Overview of crystals that contain cobalt with calculated degree of spin polarisation near the Fermi level, density of states near the Fermi level and maximum atomic spin moment

We calculate the degree of spin polarisation near the Fermi level, density of states near the Fermi level and maximum atomic spin moment of 9 crystals that contain cobalt with rev-vdW-DF2, using VASP, and collect the values in the table below. A relaxation with PBE precedes these calculations and supplies the crystal structures. The mean atomic mass column derives from the formula of each crystal, not from the calculations.

| crystal | degree of spin polarisation (%) | DOS within 0.2 eV of the Fermi level (states/eV per atom) | max. spin moment of an atom (μB) | mean atomic mass (u) |
|---|---|---|---|---|
| Fe5Co3Pt2 (P4/mmm) | 60.0 | 0.815 | 2.999 | 85 |
| Ta2CoMo (Heusler) | 40.5 | 0.742 | 0.923 | 129 |
| Mn5Co3Pt2 (P4/mmm) | 55.3 | 0.859 | 3.691 | 84 |
| Fe2CoNi5 (Pmmm) | 56.1 | 0.701 | 2.791 | 58 |
| CoCu (Cmmm) | 68.3 | 1.052 | 1.622 | 61 |
| MnFe2Co (P4mm) | 52.4 | 0.795 | 2.584 | 56 |
| HfCoSi (half-Heusler) | 28.6 | 1.396 | 0.468 | 89 |
| MnCoP (P-62m) | 33.9 | 0.592 | 2.683 | 48 |
| Al3FeCo4 (P4/mmm) | 48.4 | 0.398 | 2.774 | 47 |

HfCoSi has the highest density of states near the Fermi level in the table, at 1.396 states/eV per atom, and Al3FeCo4 the lowest, at 0.398 states/eV per atom. Ranking the crystals by density of states near the Fermi level and by mean atomic mass gives broadly similar orders, with a higher density of states near the Fermi level usually meaning a higher mean atomic mass. Counter to this tendency, the mean atomic mass of CoCu (61 u) is lower than that of Ta2CoMo (129 u), even though the density of states near the Fermi level of CoCu is higher (1.052 states/eV per atom vs 0.742 states/eV per atom). The 4 crystals that contain iron have a mean density of states near the Fermi level of 0.677 states/eV per atom, the others a mean of 0.928 states/eV per atom.